## Longitudinal speed of sound, effective hole mass, Debye temperature and elastic constant C12 of crystals that contain strontium: calculated values

Using the unnamed code and r2SCAN, we determined the longitudinal speed of sound, effective hole mass, Debye temperature and elastic constant C12 of 10 crystals that contain strontium. The table summarizes these results.

\begin{tabular}{lrrrrr}
\hline
crystal & structure & longitudinal speed of sound (km/s) & hole mass (mₑ) & elastic Debye temperature (K) & C12 (GPa) \\
\hline
SrCaTe2 & P4/mmm & 3.918 & 0.37 & 232.41 & 31 \\
SrCa2F6 & P-3m1 & 6.120 & 2.57 & 450.69 & 57 \\
SrCaO2 & P4/mmm & 6.759 & 0.91 & 529.01 & 64 \\
SrMnSO6 & P312 & 7.164 & 2.26 & 573.35 & 117 \\
BaSr2CaSb2O & I4mm & 3.852 & 0.31 & 238.29 & 22 \\
SrMnWO6 & P312 & 5.489 & 1.87 & 409.13 & 111 \\
SrCaS2 & P4/mmm & 5.862 & 0.54 & 392.27 & 43 \\
BaSr3Sb2O & I4mm & 3.931 & 0.30 & 242.75 & 24 \\
BaSrTi2O6 & Fm-3m & 7.856 & 1.17 & 662.22 & 111 \\
SrCeO3 & P3m1 & 5.105 & 2.83 & 318.36 & 133 \\
\hline
\end{tabular}

The largest effective hole mass in the table was found for SrCeO3, at 2.83 mₑ, and the smallest for BaSr3Sb2O, at 0.30 mₑ. The elastic constant C12 tended to rise with the effective hole mass. One deviation concerned SrCa2F6 and BaSrTi2O6. Although SrCa2F6 had the larger effective hole mass, with 2.57 mₑ against 1.17 mₑ, its elastic constant C12 (57 GPa) was lower than that of BaSrTi2O6 (111 GPa). The mean effective hole mass was 0.59 mₑ among the 3 crystals that contain barium and 1.62 mₑ among the others.